## Films that contain cobalt: calculated work function and net spin moment per atom

For 6 films that contain cobalt we collect here the work function and net spin moment per atom, obtained from calculations with revPBE in GPAW. The geometries used here come from an earlier relaxation with PBEsol.

```
crystal       crystal structure                     film  work function (eV)  net moment per atom (μB)
FeCo3(11-20)              P-6m2                    3.7 Å                3.05                      2.08
Fe4Co(100)                    –  11 Å, Fe at the surface                3.40                      2.39
Co3Cu(100)               I4/mmm                    3.5 Å                3.56                      1.35
CoCu3(111)           Cu3Au type                    6.1 Å                4.15                      0.35
Fe3CoB4(001)                  –   8 Å, Co at the surface                4.82                      0.67
Co3Pt2(111)                   –  10 Å, Pt at the surface                5.01                      1.11
```

Of the crystals in the table, Co3Pt2(111) has the largest work function, at 5.01 eV, and FeCo3(11-20) the smallest, at 3.05 eV. On the whole, the work function is smaller in crystals whose net spin moment per atom is larger, although not in every case. Compare Co3Pt2(111) with CoCu3(111). Although Co3Pt2(111) has the larger net spin moment per atom (1.11 μB versus 0.35 μB), its work function of 5.01 eV is larger than that of CoCu3(111), which is 4.15 eV.